Computed elastic constant C12, Young's modulus and elastic constant C13 for a set of crystals of space group P-6m2

We report the elastic constant C12, Young's modulus and elastic constant C13 of 10 crystals of space group P-6m2, calculated at the r2SCAN level with the unnamed plane-wave code.

| crystal | C12 (GPa) | Young's modulus (GPa) | C13 (GPa) |
|---|---|---|---|
| AlGaIn2Se6 | 68.7 | 63.5 | 37 |
| Ni3Cu3Sn2 | 119.2 | 152.3 | 116 |
| TiAl2Ag | 74.2 | 167.6 | 68 |
| Ta4NbP5 | 124.0 | 317.8 | 155 |
| TiTaCo6 | 181.6 | 325.8 | 147 |
| HfMoN2 | 198.5 | 358.1 | 222 |
| ZrMoN2 | 184.1 | 370.6 | 211 |
| HfNbN2 | 186.4 | 438.5 | 149 |
| TiNbN2 | 185.0 | 453.7 | 110 |
| TiMoN2 | 198.6 | 550.6 | 137 |

On the whole, the data show a positive tendency, with a higher Young's modulus mostly found alongside a higher elastic constant C12. Comparing HfMoN2 with TiNbN2 illustrates a departure from the trend. With an elastic constant C12 of 198.5 GPa against 185.0 GPa, HfMoN2 might be expected to follow the pattern, yet its Young's modulus of 358.1 GPa is lower than the 453.7 GPa found for TiNbN2.